**Crystals of the Cu3Au type compared by lattice parameter a, Young's modulus and Poisson's ratio**

The table lists the lattice parameter a, Young's modulus and Poisson's ratio of 11 crystals of the Cu3Au type, which we calculate with PET-OMAD-S in UPET.

```
crystal  a (Å)  Young's modulus (GPa)  Poisson's ratio
NbZn3     3.88                  180.4           0.2747
Al3Rh     3.85                  134.7           0.3355
Pd3Ir     3.85                  248.6           0.3168
Mg3Sb     4.48                   27.6           0.3994
MgPd3     3.91                  119.0           0.3656
RhIr3     3.82                  587.7           0.2334
LuGa3     4.15                   87.0           0.2960
Al3Ag     4.03                   88.7           0.3374
SrLa3     5.31                   19.9           0.3429
Cu3Rh     3.63                  153.9           0.3575
LaTl3     4.81                   50.2           0.3241
```

In most cases, the crystal with the larger lattice parameter a has the lower Young's modulus. Compared with Cu3Rh, Pd3Ir has a larger lattice parameter a (3.85 Å against 3.63 Å) but a higher Young's modulus (248.6 GPa against 153.9 GPa), contrary to the trend. Although the lattice parameter a of NbZn3 (3.88 Å) is close to that of RhIr3 (3.82 Å), the two differ clearly in Young's modulus, with 180.4 GPa and 587.7 GPa. The mean Young's modulus is 292.1 GPa among the 3 crystals that contain rhodium and 102.7 GPa among the others. Of all crystals listed, RhIr3 shows the highest Young's modulus, at 587.7 GPa, while SrLa3 shows the lowest, at 19.9 GPa.